Crystals of space group I-4 that contain selenium and their computed mean nearest-neighbour distance, lattice parameter c and band gap

For 8 crystals of space group I-4 that contain selenium I ran PBE0 calculations in VASP 6.6.1. The table shows the resulting mean nearest-neighbour distance, lattice parameter c and band gap. The mean atomic mass isn't a calculated result. It follows directly from the formula.

| crystal | mean nearest-neighbour distance (Å) | c (Å) | mean atomic mass (u) | band gap (eV) |
|---|---|---|---|---|
| LiCdAgSiSe4 | 2.409 | 11.872 | 71.40 | 2.8 |
| Ga2CuAgSe4 | 2.451 | 11.120 | 78.34 | 2.0 |
| GaInCu2Se4 | 2.455 | 11.411 | 78.44 | 1.7 |
| Na2AlBSe4 | 2.321 | 8.819 | 49.96 | 4.4 |
| CdAgAuSiSe4 | 2.424 | 11.967 | 95.15 | 1.6 |
| CdCuAgSiSe4 | 2.402 | 11.414 | 78.47 | 2.1 |
| AlAg2BSe4 | 2.262 | 10.151 | 71.18 | 3.0 |
| AlAu2BSe4 | 2.250 | 10.447 | 93.45 | 2.0 |

Na2AlBSe4 has the largest band gap in the table at 4.4 eV, and CdAgAuSiSe4 has the smallest band gap at 1.6 eV. Crystals with a larger band gap mostly have a lower mean atomic mass, though not in every case. It doesn't hold for every pair. For CdCuAgSiSe4 I get a band gap of 2.1 eV and a mean atomic mass of 78.47 u, for Ga2CuAgSe4 a band gap of 2.0 eV and a mean atomic mass of 78.34 u, so CdCuAgSiSe4 has the larger band gap but its mean atomic mass is higher.